We calculate the Young's modulus, elastic constant C12 and elastic constant C33 of 13 crystals that contain germanium with MACE-MPA-0 in MACE 0.3.16, and the table below gives the results.

| crystal | structure | Young's modulus (GPa) | C12 (GPa) | C33 (GPa) |
|---|---|---|---|---|
| GePb4 | R-3m | 17 | 25.05 | 40.3 |
| Ge3Se2S | P-3m1 | 84 | 34.75 | 88.3 |
| PtGe4 | P4/nbm | 63 | 59.84 | 96.7 |
| Cu2GeO4 | I-42m | 94 | 96.58 | 72.0 |
| TiNiGe | P-62m | 195 | 97.11 | 263.7 |
| Ti3MoGe4 | R3 | 131 | 110.72 | 243.1 |
| Pd2SiGe | Pmm2 | 112 | 112.53 | 259.5 |
| NbWGe4 | P4/mmm | 266 | 115.10 | 341.8 |
| TiCo6SiGe5 | P6mm | 236 | 127.52 | 399.6 |
| Os4GeSn3 | R3 | 199 | 138.25 | 301.3 |
| Co5Si3Ge2 | P4/mmm | 97 | 185.24 | 211.8 |
| CoWGe | P3_112 | 75 | 239.82 | 362.8 |
| Ir7SiGe | P3m1 | 162 | 317.44 | 249.7 |

The Young's modulus ranges from 17 GPa for GePb4 to 266 GPa for NbWGe4. We see Young's modulus and elastic constant C33 move together in most rows: a crystal with a higher Young's modulus usually has a higher elastic constant C33. Ti3MoGe4 and CoWGe go against this tendency: Ti3MoGe4 has the higher Young's modulus (131 GPa against 75 GPa), yet its elastic constant C33 is lower, 243.1 GPa against 362.8 GPa. Among the crystals that contain titanium, 3 in all, the mean Young's modulus is 187 GPa. For the rest it is 117 GPa.